How crystals that contain titanium differ in minimum direct gaps

Calculations with r2SCAN in VASP give the minimum direct gaps of 16 crystals that contain titanium, collected in the table below. Structural relaxation was done beforehand, with PBE. Unlike the other columns, the mean atomic mass needs no calculation, since the formula alone fixes it.

```
crystal,structure,minimum direct gap (eV),mean atomic mass (u)
TiInCN,R3m,1.09,47
Zr2HfTiO8,Cmmm,2.94,45
LaTiSbO6,P312,3.46,45
LaTiBiO6,P312,2.16,55
SrTiO3,cubic perovskite,2.57,37
BaSrTi2O6,R3m,2.67,42
TiGeO4,P2_1,4.50,31
HfTiO4,P-4m2,2.75,48
Sr2TiSi2O8,P4bm,4.57,31
Zr2HfTiO8,Cmm2,3.01,45
BaTiO3,Amm2,3.31,47
Hf3TiO8,C222,3.40,59
CaTi2PbO6,P4/mmm,2.40,44
TiSiO4,P2_1/c,1.87,23
HfTi3O8,P2,3.05,38
Sr2ZrTiO6,P4mm,3.02,41
```

Sr2TiSi2O8 tops the list for minimum direct gap with 4.57 eV, while TiInCN comes last with 1.09 eV. As for mean atomic mass and minimum direct gap, the table gives no sign that one tracks the other.